## Record of formation energy and minimum optical phonon frequency for crystals of space group Cmmm that contain carbon

Runs in UPET with PET-MAD-S 1.6 gave the formation energy and minimum optical phonon frequency of the 9 crystals of space group Cmmm that contain carbon listed in the table. The mean atomic mass in the table was not calculated in these runs. It follows from the formula.

| crystal | formation energy (eV/atom) | min. optical phonon at Γ (cm⁻¹) | mean atomic mass (u) |
|---|---|---|---|
| Hf2TiC3 | −1.0639 | 126.7 | 73.5 |
| Nb2Al2CN3 | −0.8749 | −50.0 | 36.7 |
| TiTa5C6 | −0.8113 | 86.5 | 85.4 |
| TaNb3C4 | −0.7058 | −68.3 | 63.5 |
| Nb2W2CN3 | −0.4778 | −96.4 | 75.9 |
| HfTiC2 | −0.1220 | −302.1 | 62.6 |
| Mo4C3 | −0.0444 | 81.2 | 60.0 |
| CaMgC4 | 0.0483 | −126.9 | 18.7 |
| MgBeC4 | 0.4922 | −385.5 | 13.6 |

Of the crystals in the table, Hf2TiC3 had the highest minimum optical phonon frequency (126.7 cm⁻¹) and MgBeC4 the lowest minimum optical phonon frequency (−385.5 cm⁻¹). The table showed a tendency for the formation energy to be lower in crystals whose minimum optical phonon frequency was higher. One case ran the other way: Mo4C3, with the higher minimum optical phonon frequency (81.2 cm⁻¹ against −68.3 cm⁻¹ for TaNb3C4), had a formation energy of −0.0444 eV/atom, higher than the −0.7058 eV/atom of TaNb3C4.

In the phonon table, a minus sign marked an imaginary frequency. A structure with such a frequency was not stable in this form.